### Crystals of space group P-4m2 that contain sulfur, with calculated density and longitudinal speed of sound

For 10 crystals of space group P-4m2 that contain sulfur, the density and longitudinal speed of sound given here were computed at the PBEsol level using GPAW.

\begin{tabular}{lrr}
\hline
crystal & density (g/cm³) & longitudinal speed of sound (km/s) \\
\hline
CdHgS2 & 6.2 & 3.7 \\
ZnHgS2 & 6.2 & 4.0 \\
Cd2TeS & 5.5 & 3.6 \\
Cd2SeS & 5.3 & 3.9 \\
Zn2TeS & 5.2 & 4.4 \\
Zn2SeS & 4.8 & 4.9 \\
CuInS2 & 4.8 & 4.8 \\
BeCuS2 & 3.7 & 6.2 \\
Mg3HgS4 & 3.6 & 4.8 \\
MgCdS2 & 3.5 & 4.9 \\
\hline
\end{tabular}

- The longitudinal speeds of sound range from 3.6 km/s for Cd2TeS to 6.2 km/s for BeCuS2.
- Taken as a whole, the entries with a higher longitudinal speed of sound show a lower density in most cases.
- One departure concerns Zn2SeS and Mg3HgS4. The longitudinal speed of sound is 4.9 km/s for Zn2SeS and 4.8 km/s for Mg3HgS4, while the density is 4.8 g/cm³ and 3.6 g/cm³ respectively, so the density of Zn2SeS is higher despite the higher longitudinal speed of sound.